**Films that contain hafnium: minimum direct gap and ionisation energy**

This entry collects the minimum direct gap and ionisation energy of 10 films that contain hafnium. The values are results of HSE06@PBE calculations performed with GPAW 26.7.0. These calculations start from structures that had been relaxed with PBE.

```json
[
  {"crystal": "ZrHfO4(100)", "crystal structure": "I-4m2", "film": "8.1 Å", "minimum direct gap (eV)": 6.224, "ionisation energy (eV)": 8.0},
  {"crystal": "HfO2(100)", "crystal structure": "P4_2/mnm", "film": "4.9 Å", "minimum direct gap (eV)": 5.954, "ionisation energy (eV)": 8.9},
  {"crystal": "Ba2HfO4(001)", "crystal structure": "I4/mmm", "film": "6.8 Å", "minimum direct gap (eV)": 3.986, "ionisation energy (eV)": 4.8},
  {"crystal": "Hf5Se2O8(001)", "crystal structure": "–", "film": "13 Å, Se at the surface", "minimum direct gap (eV)": 3.363, "ionisation energy (eV)": 6.8},
  {"crystal": "HfGeO4(100)", "crystal structure": "Cmmm", "film": "6.5 Å", "minimum direct gap (eV)": 3.150, "ionisation energy (eV)": 9.3},
  {"crystal": "MgHfN2(110)", "crystal structure": "I-42d", "film": "5.1 Å", "minimum direct gap (eV)": 2.260, "ionisation energy (eV)": 4.6},
  {"crystal": "HfGeTe4(110)", "crystal structure": "Cmc2_1", "film": "3.8 Å", "minimum direct gap (eV)": 2.084, "ionisation energy (eV)": 5.4},
  {"crystal": "HfZnSb2(11-20)", "crystal structure": "R3m", "film": "4.5 Å", "minimum direct gap (eV)": 1.326, "ionisation energy (eV)": 5.3},
  {"crystal": "Hf2P2S(10-11)", "crystal structure": "P-3m1", "film": "6.2 Å", "minimum direct gap (eV)": 1.239, "ionisation energy (eV)": 3.9},
  {"crystal": "SrHfCO(11-20)", "crystal structure": "R3m", "film": "5.2 Å", "minimum direct gap (eV)": 1.104, "ionisation energy (eV)": 3.2}
]
```

Of the crystals in the table, HfGeO4(100) has the highest ionisation energy, at 9.3 eV, and SrHfCO(11-20) the lowest, at 3.2 eV. As a rule, the ionisation energy and the minimum direct gap rise together in this table, although individual crystals may depart from this.

An exception is found in HfGeO4(100) and ZrHfO4(100). The ionisation energy of HfGeO4(100) is higher (9.3 eV against 8.0 eV), but its minimum direct gap, at 3.150 eV, is smaller than that of ZrHfO4(100), at 6.224 eV. A further exception is found in HfGeTe4(110) and Ba2HfO4(001): HfGeTe4(110) has the higher ionisation energy (5.4 eV against 4.8 eV), yet its minimum direct gap (2.084 eV) is smaller than that of Ba2HfO4(001) (3.986 eV). The 6 crystals that contain oxygen have a mean ionisation energy of 6.8 eV, while the remaining crystals have a mean of 4.8 eV.